Calculated density, mean nearest-neighbour distance and minimum direct gap of crystals of space group I4mm

This section reports the density, mean nearest-neighbour distance and minimum direct gap of 10 crystals of space group I4mm. The values were calculated with VASP, using PBEsol. The mean atomic mass in the table is not a calculated result but follows from the chemical formula.

| crystal | density (g/cm³) | mean atomic mass (u) | mean nearest-neighbour distance (Å) | minimum direct gap (eV) |
|---|---|---|---|---|
| RbYTiO4 | 4.366 | 40.89 | 2.1402 | 2.58 |
| Mg2HfTiO6 | 4.746 | 37.10 | 1.9187 | 2.82 |
| Ge4SnTe2Se3 | 6.041 | 90.13 | 2.6969 | 0.30 |
| Sr3HfTiO7 | 6.085 | 50.10 | 2.1230 | 2.10 |
| YSc2In2N5 | 6.383 | 47.85 | 2.2588 | 0.53 |
| SrTi2PbO6 | 6.680 | 48.65 | 2.0377 | 2.01 |
| ZnSnPb3S5 | 6.684 | 96.60 | 2.5861 | 0.67 |
| Li2TlCuO2 | 7.029 | 52.30 | 2.0353 | 0.91 |
| BaTiPbO4 | 7.394 | 65.20 | 2.1532 | 2.02 |
| BaPb3O4 | 8.434 | 102.87 | 2.3424 | 1.99 |

The densities range from 4.366 g/cm³ for RbYTiO4 to 8.434 g/cm³ for BaPb3O4. A broad positive relation between mean atomic mass and density is observed: a higher mean atomic mass mostly goes with a higher density. Compare Ge4SnTe2Se3 and SrTi2PbO6: the mean atomic mass is higher for Ge4SnTe2Se3 (90.13 u against 48.65 u), whereas the density of Ge4SnTe2Se3 is lower (6.041 g/cm³ against 6.680 g/cm³). This does not follow the tendency. Because the atoms of Ge4SnTe2Se3 occupy more room (24.8 Å³ per atom against 12.1 Å³ for SrTi2PbO6), Ge4SnTe2Se3 is the less dense crystal, its heavier atoms notwithstanding. A mean density of 7.298 g/cm³ is obtained for the 4 crystals that contain lead, compared with 5.775 g/cm³ for the others.

The calculations do not establish that every crystal listed can be made. Some of them are purely hypothetical.